8 crystals of space group Cm listed. Their formation energy, minimum direct gap, volume per atom and effective electron mass were calculated with PBEsol, run in VASP.

| crystal | formation energy (eV/atom) | minimum direct gap (eV) | volume per atom (Å³) | electron mass (mₑ) |
|---|---|---|---|---|
| Y2ZrHfO7 | −3.56 | 4.47 | 15.998 | 0.5 |
| ScAl7N8 | −1.52 | 3.93 | 10.878 | 0.3 |
| Mg5PbSe3S3 | −1.12 | 2.50 | 25.850 | 0.3 |
| CaMg2CdO4 | −2.27 | 1.93 | 14.281 | 0.3 |
| AlGa6InN8 | −0.64 | 1.49 | 11.727 | 0.2 |
| Nb2B2SO7 | −2.29 | 1.18 | 9.998 | 1.8 |
| Sc5GaInN7 | −1.46 | 1.09 | 11.166 | 0.4 |
| Al2In4As3P3 | −0.28 | 0.68 | 24.903 | 0.1 |

Nb2B2SO7 has the largest effective electron mass in the table, 1.8 mₑ. Al2In4As3P3 has the smallest, 0.1 mₑ. Formation energy and effective electron mass tend to move in opposite directions here. There are exceptions. Sc5GaInN7 is an exception with respect to CaMg2CdO4. Its formation energy is higher (−1.46 eV/atom against −2.27 eV/atom), but its effective electron mass is larger (0.4 mₑ against 0.3 mₑ). CaMg2CdO4 and Nb2B2SO7 barely differ in formation energy (−2.27 eV/atom, −2.29 eV/atom). In effective electron mass they are well apart (0.3 mₑ, 1.8 mₑ).